Comparison of transverse speed of sound and longitudinal speed of sound across crystals that contain nitrogen

For 8 crystals that contain nitrogen, the transverse speed of sound and longitudinal speed of sound were calculated with PET-OMAD-S in UPET. The results follow.

| crystal | structure | transverse speed of sound (km/s) | longitudinal speed of sound (km/s) |
|---|---|---|---|
| Sc4GaInN6 | C2/m | 4.7 | 8.1 |
| Al2GaAsN2 | I-4m2 | 3.5 | 6.7 |
| Sc6AlInN8 | P2 | 5.3 | 8.9 |
| Al2Ga2SbN3 | Pm | 2.7 | 5.0 |
| Ca2AuN | Cmcm | 2.3 | 4.1 |
| Pt2AsN3 | P2_1 | 2.5 | 4.5 |
| ZnSiN2 | R-3m | 4.5 | 8.4 |
| Ga2In4As3N3 | Cm | 2.2 | 4.5 |

The highest longitudinal speed of sound in the table belongs to Sc6AlInN8 (8.9 km/s), the lowest to Ca2AuN (4.1 km/s). The transverse speed of sound and the longitudinal speed of sound broadly increase together across the table. An exception is Sc4GaInN6. With a higher transverse speed of sound than ZnSiN2 (4.7 km/s and 4.5 km/s), it has the lower longitudinal speed of sound (8.1 km/s and 8.4 km/s).